Computed change in volume per atom and distance to the site's neighbours for gallium-doped crystals

The table lists the change in volume per atom and distance to the site's neighbours of 8 gallium-doped crystals, calculated with MACE-MPA-0+D3(BJ) in MACE 0.3.16.

| crystal | crystal structure | defect | change in volume (%) | mean distance to neighbours (Å) |
|---|---|---|---|---|
| C | Ia-3 | Ga-doped, cell of 32 atoms | 4.88 | 1.8657 |
| MgO | rock salt | Ga-doped, cell of 32 atoms | 1.84 | 2.2179 |
| Ba2ZnGe2O7 | P-42_1m | Ga-doped, cell of 24 atoms | 1.20 | 1.8659 |
| In4SiGe3O14 | R-3m | Ga-doped, cell of 44 atoms | 0.83 | 1.9874 |
| Mg2Zn2SiGeS8 | C2/m | Ga-doped, cell of 56 atoms | 0.02 | 2.4637 |
| Zn6SeS5 | P3m1 | Ga-doped, cell of 36 atoms | −0.16 | 2.3132 |
| SnC | zinc blende | Ga-doped, cell of 32 atoms | −1.82 | 2.0789 |
| MgCdTe2 | R3m | Ga-doped, cell of 28 atoms | −1.97 | 2.6778 |

On the whole, the change in volume per atom fell as the distance to the site's neighbours rose, though not in every case. One exception was Ga-doped MgO: its distance to the site's neighbours was larger than that of Ga-doped In4SiGe3O14 (2.2179 Å against 1.9874 Å), yet its change in volume per atom was larger (1.84 % against 0.83 %).

The distance to the site's neighbours of Ga-doped C (1.8657 Å) was close to that of Ga-doped Ba2ZnGe2O7 (1.8659 Å), yet their change in volume per atom differed clearly, 4.88 % against 1.20 %. The smallest distance to the site's neighbours in the table belonged to Ga-doped C (1.8657 Å), the largest to Ga-doped MgCdTe2 (2.6778 Å). Taken as a group, the 3 crystals that contain magnesium averaged 2.4531 Å in distance to the site's neighbours, the remaining ones 2.0222 Å.